### Calculated band gap and lattice parameter a of crystals of space group R-3m that contain antimony

For 6 crystals of space group R-3m that contain antimony, the table gives the band gap and lattice parameter a as calculated with r2SCAN+D4 in VASP.

| crystal | band gap (eV) | a (Å) |
|---|---|---|
| Sb | 0.000 | 4.342 |
| GaSb | 0.254 | 4.323 |
| Sb2Te3 | 0.329 | 4.286 |
| Sb2Se3 | 0.201 | 4.028 |
| Sb2S3 | 0.584 | 3.887 |
| AlSb | 0.000 | 3.344 |

- Between lattice parameter a and band gap, the values in the table reveal no clear connection.
- With 4.342 Å, Sb has the largest lattice parameter a of all, while the lattice parameter a of AlSb, 3.344 Å, is the smallest in the table.
- A nearly equal lattice parameter a, 4.342 Å for Sb and 4.323 Å for GaSb, does not mean a similar band gap. The values are 0.000 eV and 0.254 eV.
- Along Sb2S3 3.887 Å, Sb2Se3 4.028 Å, Sb2Te3 4.286 Å, where a single element moves down its group, the lattice parameter a grows at every step.